### Computed maximum gap near the Fermi level, substitution energy and change in volume per atom for aluminium-doped crystals that contain nitrogen

Below are maximum gap near the Fermi level, substitution energy and change in volume per atom of 6 aluminium-doped crystals that contain nitrogen, calculated with PBEsol using GPAW.

<table>
<tr><th>crystal</th><th>crystal structure</th><th>defect</th><th>max. gap near the Fermi level (eV)</th><th>substitution energy (eV)</th><th>change in volume (%)</th></tr>
<tr><td>Si5GeN8</td><td>I-4</td><td>Al-doped, cell of 28 atoms</td><td>3.514</td><td>1.17</td><td>1.52</td></tr>
<tr><td>Ge2SiN4</td><td>Pm</td><td>Al-doped, cell of 28 atoms</td><td>2.860</td><td>-0.94</td><td>0.21</td></tr>
<tr><td>Ge3N4</td><td>P6_3/m</td><td>Al-doped, cell of 28 atoms</td><td>2.048</td><td>-1.04</td><td>0.29</td></tr>
<tr><td>GaN</td><td>Cmc2_1</td><td>Al-doped, +1.2% biaxial strain in the (11-20) plane, cell of 32 atoms</td><td>1.908</td><td>-1.84</td><td>-0.42</td></tr>
<tr><td>Ge3Sn3N8</td><td>R-3m</td><td>Al-doped, cell of 28 atoms</td><td>0.764</td><td>-1.85</td><td>-2.55</td></tr>
<tr><td>Sc3InN4</td><td>Pmmm</td><td>Al-doped, cell of 32 atoms</td><td>0.576</td><td>-2.55</td><td>-2.16</td></tr>
</table>

Al-doped Si5GeN8 has the highest substitution energy (1.17 eV), Al-doped Sc3InN4 the lowest (-2.55 eV). Sorted by the substitution energy, the crystals come out in exactly the same order as sorted by the maximum gap near the Fermi level, with no exceptions.

Defect energies here are for neutral defects, with atoms exchanged with the pure elements.